# Crystals that contain lithium: calculated shear modulus, longitudinal speed of sound, maximum zone-centre phonon frequency without LO shift and Poisson's ratio

The table below contains 12 crystals that contain lithium, together with their shear modulus, longitudinal speed of sound, maximum zone-centre phonon frequency without LO shift and Poisson's ratio as calculated in UPET 0.3.1 with PET-MAD-S 1.6.

| crystal | shear modulus (GPa) | longitudinal speed of sound (km/s) | max. phonon at Γ, no LO shift (cm⁻¹) | Poisson's ratio |
|---|---|---|---|---|
| Li3AuBr4 (I4/mmm) | 13.6 | 3.19 | 216.8 | 0.32 |
| LiZnPSe4 (I-4) | 15.5 | 3.50 | 424.4 | 0.27 |
| LiAgCl2 (R-3m) | 14.4 | 3.82 | 276.4 | 0.34 |
| Ba2Li2AsP (Pmm2) | 23.7 | 4.05 | 362.4 | 0.23 |
| NaLiBrCl (R3m) | 15.4 | 4.12 | 310.6 | 0.26 |
| LiY2Zn8In (Pmmm) | 35.1 | 4.28 | 327.9 | 0.28 |
| Li2AlAg (F-43m) | 27.2 | 4.58 | 401.6 | 0.26 |
| LiGaS2 (I-42d) | 23.5 | 5.16 | 377.4 | 0.28 |
| LiAl2AgS4 (I-4) | 22.0 | 5.29 | 433.0 | 0.32 |
| Li2NbBiO6 (R3) | 83.2 | 6.11 | 788.6 | 0.23 |
| Li2NbVO6 (R3) | 49.1 | 6.32 | 889.5 | 0.29 |
| NaLiV2O4 (P-3m1) | 116.8 | 8.35 | 746.6 | 0.22 |

The table shows a tendency for the longitudinal speed of sound to be higher in crystals whose maximum zone-centre phonon frequency without LO shift is higher. An exception is found in LiZnPSe4 and LiY2Zn8In: although the maximum zone-centre phonon frequency without LO shift of LiZnPSe4 is higher (424.4 cm⁻¹ against 327.9 cm⁻¹), its longitudinal speed of sound is lower than that of LiY2Zn8In (3.50 km/s against 4.28 km/s).

Among these crystals, the maximum zone-centre phonon frequency without LO shift of Li2NbVO6 is the highest, at 889.5 cm⁻¹. That of Li3AuBr4 is the lowest, at 216.8 cm⁻¹. Averaged over the 3 crystals that contain oxygen, the maximum zone-centre phonon frequency without LO shift is 808.2 cm⁻¹. For the remaining crystals the mean is 347.8 cm⁻¹.